Results for films that contain niobium: mean nearest-neighbour distance and surface energy

Calculations with PET-MAD-S 1.6 in UPET yield the mean nearest-neighbour distance and surface energy of 9 films that contain niobium, which the table collects.

```json
[
  {"crystal": "ScNbC2(11-20)", "crystal structure": "R-3m", "film": "4.8 Å", "mean nearest-neighbour distance (Å)": 2.1697, "surface energy (J/m²)": 3.3},
  {"crystal": "Nb2AsP(010)", "crystal structure": "Imm2", "film": "3.4 Å", "mean nearest-neighbour distance (Å)": 2.4496, "surface energy (J/m²)": 2.0},
  {"crystal": "NbMo(010)", "crystal structure": "Cmmm", "film": "11.5 Å", "mean nearest-neighbour distance (Å)": 2.7282, "surface energy (J/m²)": 2.4},
  {"crystal": "TaNb2C3(10-10)", "crystal structure": "P-3m1", "film": "8.2 Å", "mean nearest-neighbour distance (Å)": 2.0909, "surface energy (J/m²)": 3.5},
  {"crystal": "NbWO4(100)", "crystal structure": "Cmmm", "film": "10.4 Å", "mean nearest-neighbour distance (Å)": 1.9567, "surface energy (J/m²)": 1.9},
  {"crystal": "NbW2(10-10)", "crystal structure": "CdI2 type", "film": "15.6 Å", "mean nearest-neighbour distance (Å)": 2.6785, "surface energy (J/m²)": 3.4},
  {"crystal": "NbMo3(0001)", "crystal structure": "R-3m", "film": "4.6 Å", "mean nearest-neighbour distance (Å)": 2.4885, "surface energy (J/m²)": 3.1},
  {"crystal": "NbWCN(11-20)", "crystal structure": "P3m1", "film": "4.4 Å", "mean nearest-neighbour distance (Å)": 2.0813, "surface energy (J/m²)": 3.3},
  {"crystal": "NbSiAs(100)", "crystal structure": "P4/nmm", "film": "5.3 Å", "mean nearest-neighbour distance (Å)": 2.5869, "surface energy (J/m²)": 2.1}
]
```

With 3.5 J/m², TaNb2C3(10-10) has the highest surface energy of all, while the surface energy of NbWO4(100), 1.9 J/m², is the lowest in the table. No tendency connects the mean nearest-neighbour distance with the surface energy among these crystals. Among the crystals, 3 contain carbon. Their surface energies average 3.4 J/m², those of the others 2.5 J/m².